Calculated values of the band gap and effective hole mass are reported here for 7 crystals of space group Cm. All calculations were carried out in VASP 6.6.1 at the LAK level. Relaxation of the crystal structures was carried out earlier with PBEsol.

```
crystal     band gap (eV)  hole mass (mₑ)
Hf4TeSe7             0.48            0.26
Zn3CdO4              0.96            0.53
GaIn2P3              1.78            0.25
Al3AsP2              2.43            0.44
Ti2SnPb3O9           2.84            0.66
AlGaO3               4.27            3.62
Y2HfTiO7             4.86            1.60
```

The band gap ranges from 0.48 eV for Hf4TeSe7 to 4.86 eV for Y2HfTiO7. Crystals with a larger effective hole mass tend to have a larger band gap as well. This tendency is not followed by Hf4TeSe7 and GaIn2P3. Although Hf4TeSe7 has the larger effective hole mass (0.26 mₑ, compared with 0.25 mₑ for GaIn2P3), its band gap of 0.48 eV is smaller than the 1.78 eV of GaIn2P3. A mean band gap of 3.23 eV is found for the 4 crystals that contain oxygen, compared with 1.56 eV for the rest.